Calculations with LDA, carried out in SIESTA 5.4.2, provided the work function and maximum atomic spin moment of the 13 films that contain nickel given in the table. The geometries were not relaxed in these calculations but had been optimized earlier with PBEsol.

```
crystal                crystal structure                    film  work function (eV)  max. spin moment of an atom (μB)
Co2NiCu2(001)                       Immm                  12.4 Å                 4.1                               1.7
CoNi(11-20)                         R-3m                   4.9 Å                 4.5                               1.8
NiCu(001)                           C2/m                  11.5 Å                 4.6                               0.2
FeNi(10-10)                         R-3m                   5.0 Å                 4.6                               3.0
FeNi3(311)                    Cu3Au type                   4.2 Å                 4.7                               3.0
Ni5Pd2(100)                         C2/m                  12.0 Å                 4.8                               0.8
MnNi3(111)                    Cu3Au type                   4.0 Å                 4.8                               3.6
Fe2CoNi(110)                        Pmmm                   4.0 Å                 4.9                               2.8
Fe3Ni2Pt(100)                       Cmmm                   3.6 Å                 4.9                               3.0
Al13Co6Ni3Pt2Ir6(110)                  –  8 Å, Pt at the surface                 4.9                               1.1
Co5Ni(001)                          P2/m                  18.0 Å                 5.2                               1.6
CoNi2Pt3(110)                     P4/mmm                   7.5 Å                 5.4                               1.9
TiNiO3(0001)                         R-3                  18.1 Å                 7.0                               1.4
```

No clear relation between the maximum atomic spin moment and the work function is apparent in this table.